Calculations with PBEsol in SIESTA 5.4.2 gave the minimum direct gap, density, formation energy and mean nearest-neighbour distance of the 12 crystals of space group Cm that contain phosphorus shown below.

| crystal | minimum direct gap (eV) | density (g/cm³) | formation energy (eV/atom) | mean nearest-neighbour distance (Å) |
|---|---|---|---|---|
| Al4GaP5 | 1.95 | 2.7 | -0.5322 | 2.3777 |
| Al6PN5 | 0.63 | 3.1 | -1.2954 | 1.9393 |
| GaAlP2 | 1.85 | 3.2 | -0.4817 | 2.3711 |
| Al4SbAs2P | 0.98 | 3.6 | -0.3733 | 2.4474 |
| AlInP2 | 1.64 | 3.7 | -0.3755 | 2.4150 |
| AlSbP2 | 0.58 | 3.7 | -0.0817 | 2.4263 |
| AlGaAsP | 1.52 | 3.9 | -0.4281 | 2.3956 |
| AlGa4As2P3 | 1.43 | 4.2 | -0.3942 | 2.3910 |
| AlGaIn4P6 | 1.05 | 4.3 | -0.2723 | 2.4717 |
| AlGaIn2AsP3 | 0.89 | 4.3 | -0.3132 | 2.4356 |
| Ga4SbAs2P3 | 0.59 | 4.6 | -0.1318 | 2.4278 |
| Ga4InAs2P3 | 0.88 | 4.7 | -0.3212 | 2.4099 |

At the two ends of the range in density stand Ga4InAs2P3, with 4.7 g/cm³, and Al4GaP5, with 2.7 g/cm³. Crystals with a higher density tend to have a higher formation energy as well. Ga4InAs2P3 and AlSbP2 depart from this. Ga4InAs2P3 has the higher density (4.7 g/cm³ against 3.7 g/cm³), yet its formation energy is lower (-0.3212 eV/atom against -0.0817 eV/atom).

Calculations of this kind do not show whether all of these crystals can be made. Some exist only on paper.